**Table of gap between filled and empty levels and maximum atomic spin moment for point defects in crystals that contain oxygen**

Each of the 6 point defects in crystals that contain oxygen in the table has its gap between filled and empty levels and maximum atomic spin moment listed, as calculated with HSE03 in VASP. The crystal structures had been relaxed with r2SCAN before these calculations.

```
crystal,crystal structure,defect,gap between filled and empty levels (eV),max. spin moment of an atom (μB)
MgZnO2,P3m1,8.33% N,1.15,0.531
TiO2,I4_1/amd,"Mg-doped, cell of 30 atoms",0.03,0.340
Sc2TaNbO8,P2,"Cd-doped, cell of 24 atoms",0.00,0.197
ScAl3O6,R3,16.7% N,2.07,0.550
ZnCdO2,P3m1,"Zn vacancy (site 1 of 2), cell of 31 atoms",0.32,0.487
Si2GeSnO8,Cmm2,"Si vacancy (site 1 of 2), cell of 23 atoms",0.05,0.563
```

ScAl3O6 with 16.7% N tops the table in gap between filled and empty levels with 2.07 eV, while Cd-doped Sc2TaNbO8 comes last with 0.00 eV. The maximum atomic spin moment and the gap between filled and empty levels tend to rise together: a larger maximum atomic spin moment usually comes with a larger gap between filled and empty levels. The tendency does not hold for the Si vacancy in Si2GeSnO8 and MgZnO2 with 8.33% N. The maximum atomic spin moment of the Si vacancy in Si2GeSnO8 is larger, at 0.563 μB against 0.531 μB, but its gap between filled and empty levels is smaller: 0.05 eV against 1.15 eV.